Calculated formation energy, maximum atomic spin moment and band gap on the k-point mesh of crystals that contain fluorine

For 14 crystals that contain fluorine, the table reports formation energy, maximum atomic spin moment and band gap on the k-point mesh as obtained from calculations with PBE+U. These calculations were carried out in VASP. A gap below 0.1 eV counts as zero. The column of mean atomic masses is derived from the formulas, not from the calculations.

| crystal | formation energy (eV/atom) | mean atomic mass (u) | max. spin moment of an atom (μB) | gap on the k-point mesh (eV) |
|---|---|---|---|---|
| Tl3NiF6 (Fm-3m) | -2.09 | 79 | 1.8 | 0.0 |
| NiCu2F6 (P4_2/mnm) | -1.98 | 33 | 1.8 | 0.0 |
| K6TiCr2F18 (P321) | -3.18 | 27 | 2.0 | 2.0 |
| Li2CrHgF7 (Ima2) | -2.70 | 36 | 2.9 | 1.9 |
| Co6OF11 (Amm2) | -2.25 | 32 | 3.0 | 1.4 |
| Rb2NaFe2F7 (I4/mmm) | -2.78 | 37 | 3.8 | 3.0 |
| NaFeF3 (Cmcm) | -2.75 | 27 | 3.8 | 3.4 |
| Rb2MgFeF6 (R-3m) | -3.15 | 37 | 3.8 | 3.8 |
| MgCdFeF6 (C2/c) | -2.96 | 34 | 3.8 | 2.1 |
| SrFeNiF7 (C2) | -3.02 | 34 | 4.4 | 3.5 |
| Rb2MnFeF8 (P2_1/c) | -2.90 | 36 | 4.4 | 2.1 |
| MnNiCuF6 (P4_2nm) | -2.36 | 32 | 4.6 | 0.0 |
| KMnPdF5 (Imma) | -2.48 | 37 | 4.6 | 0.5 |
| KMn2F5 (Imma) | -2.87 | 30 | 4.7 | 2.0 |

Where the band gap on the k-point mesh is larger, the formation energy is usually lower. One exception concerns NaFeF3 and K6TiCr2F18. Of the two, NaFeF3 has the larger band gap on the k-point mesh, at 3.4 eV compared with 2.0 eV. Its formation energy of -2.75 eV/atom is nevertheless higher than the -3.18 eV/atom found for K6TiCr2F18. The mean band gap on the k-point mesh is 3.0 eV over the 6 crystals that contain iron. Over all other crystals it is 1.0 eV.